Point defects in crystals that contain scandium: maximum atomic spin moment and gap between filled and empty levels

Maximum atomic spin moment and gap between filled and empty levels, calculated with PBEsol in Quantum ESPRESSO 7.5, for 13 point defects in crystals that contain scandium. Values are below. Note on geometry. Relaxed earlier with PBE, a different method.

| crystal | crystal structure | defect | max. spin moment of an atom (μB) | gap between filled and empty levels (eV) |
|---|---|---|---|---|
| Sc2InN3 | I4/mmm | Si-doped, cell of 30 atoms | 0.2 | 0.000 |
| LaScNb2O8 | I-4 | Nb vacancy (site 1 of 2), cell of 23 atoms | 0.8 | 0.000 |
| ScTaSi2O8 | I-4m2 | 25% Al | 0.1 | 0.000 |
| Sc4AlN5 | C2/m | Sc vacancy (site 1 of 2), cell of 29 atoms | 0.1 | 0.000 |
| ScN | I4/mmm | N interstitial, −3% biaxial strain in the (001) plane, cell of 33 atoms | 0.1 | 0.000 |
| ScAl2GaO6 | R3 | Sc vacancy, cell of 39 atoms | 0.4 | 0.000 |
| Sc2SeC | R3m | Sc vacancy (7-fold site), cell of 27 atoms | 1.0 | 0.047 |
| ScAlN2 | P-4m2 | Al vacancy, cell of 31 atoms | 0.4 | 0.121 |
| YSc3O6 | R3 | Sc vacancy (site 1 of 3), cell of 39 atoms | 0.5 | 0.126 |
| ScGaO3 | R3c | 16.7% N | 0.6 | 0.433 |
| ScBO3 | R-3c | Ge-doped, cell of 40 atoms | 0.1 | 0.467 |
| ScTa2AlO8 | Imm2 | P-doped, cell of 36 atoms | 0.3 | 0.468 |
| Sc2Si2O7 | C2/m | Sb-doped, cell of 33 atoms | 0.2 | 0.537 |

No clear link between gap between filled and empty levels and maximum atomic spin moment in this table.